Computed band gap and mean nearest-neighbour distance for films with (110) faces that contain oxygen

The table lists the band gap and mean nearest-neighbour distance of 14 films with (110) faces that contain oxygen. All values were calculated with PBEsol in GPAW 26.7.0.

```
crystal         crystal structure                    film  band gap (eV)  mean nearest-neighbour distance (Å)
HfSiO4(110)              I4_1/amd                   7.0 Å          4.275                                1.730
SiGeO4(110)                I4_1md                   4.3 Å          3.157                                1.752
Ta2O5(110)                   C2/c                   9.1 Å          3.054                                1.891
TaAlO4(110)                I4_1md                   9.2 Å          3.007                                1.873
TiO2(110)                    C2/m                  10.7 Å          2.776                                1.829
HfTiO4(110)                I4_1md                   7.1 Å          2.551                                1.911
Nb2O5(110)                   C2/m                  11.0 Å          2.431                                1.824
GeSnO4(110)                I4_1md                   6.9 Å          1.850                                1.897
SrO(110)                rock salt                   9.1 Å          1.686                                2.450
Mg3Zn2O5(110)                   –  7 Å, Zn at the surface          0.951                                2.054
Cd3Hg2O5(110)                   –  8 Å, Hg at the surface          0.000                                2.301
Mg2Cd3O5(110)                   –  8 Å, Mg at the surface          0.000                                2.159
Mg2ZnHgO4(110)                  –  8 Å, Hg at the surface          0.000                                2.088
IrO2(110)                    Pa-3                   6.9 Å          0.000                                1.929
```

No crystal in the table has a mean nearest-neighbour distance above that of SrO(110), which is 2.450 Å. No crystal has one below that of HfSiO4(110), which is 1.730 Å. Crystals with a larger mean nearest-neighbour distance mostly have a smaller band gap. An exception is SrO(110). Its mean nearest-neighbour distance of 2.450 Å is larger than the 1.929 Å of IrO2(110). Its band gap of 1.686 eV is larger than the 0.000 eV of IrO2(110). HfTiO4(110) (1.911 Å) and IrO2(110) (1.929 Å) are close in mean nearest-neighbour distance. In band gap they are far apart, at 2.551 eV and 0.000 eV.